**Table of band gap, ionisation energy and electron affinity for films that contain oxygen**

This table holds calculated values of the band gap, ionisation energy and electron affinity for 15 films that contain oxygen. The calculations were done in SIESTA at the WC level. Before these calculations, the structures were relaxed with a different method, PBE.

| crystal | crystal structure | film | band gap (eV) | ionisation energy (eV) | electron affinity (eV) |
|---|---|---|---|---|---|
| AlInCu2O4(010) | C2/m | 4.6 Å | 0.430 | 4.920 | 4.5 |
| NaCuO2(010) | C2/m | 8.3 Å | 0.487 | 4.020 | 3.5 |
| VPO4(100) | I-4 | 5.2 Å | 0.669 | 5.641 | 5.0 |
| AlInCdO4(11-20) | R3m | 8.4 Å | 1.064 | 5.841 | 4.8 |
| ZnAlInO4(11-20) | R3m | 4.9 Å | 1.246 | 5.665 | 4.4 |
| GaInO3(0001) | R-3 | 9.5 Å | 1.669 | 6.308 | 4.6 |
| TiO2(001) | Pnma | 4.5 Å | 2.034 | 6.023 | 4.0 |
| LaNbSi2O8(100) | I-4m2 | 6.9 Å | 2.414 | 7.153 | 4.7 |
| Na2TaNbO6(11-20) | R-3 | 11.1 Å | 2.644 | 6.196 | 3.6 |
| AlGaO3(0001) | R-3 | 4.5 Å | 2.820 | 6.006 | 3.2 |
| La2LuYO6(11-20) | P3m1 | 3.8 Å | 3.136 | 4.152 | 1.0 |
| LaYO3(11-20) | P3m1 | 3.8 Å | 3.394 | 4.283 | 0.9 |
| ZrHfO4(010) | Cmmm | 6.9 Å | 3.517 | 7.318 | 3.8 |
| HfO2(100) | P4_2/nmc | 7.2 Å | 3.661 | 5.802 | 2.1 |
| Y2Si2O7(110) | – | 11 Å, O at the surface | 4.331 | 6.209 | 1.9 |

There is a general tendency for the band gap to be smaller in crystals whose electron affinity is larger. Not every pair follows this. Although LaNbSi2O8(100) has a larger electron affinity than NaCuO2(010) (4.7 eV against 3.5 eV), its band gap is larger (2.414 eV against 0.487 eV). We see the same kind of departure when comparing AlInCdO4(11-20) with AlInCu2O4(010). Here AlInCdO4(11-20) has the larger electron affinity, 4.8 eV as opposed to 4.5 eV, and yet its band gap (1.064 eV) is larger than that of AlInCu2O4(010) (0.430 eV). If we separate out the 3 crystals that contain yttrium, their band gap averages 3.620 eV. For the rest, the average is 1.888 eV.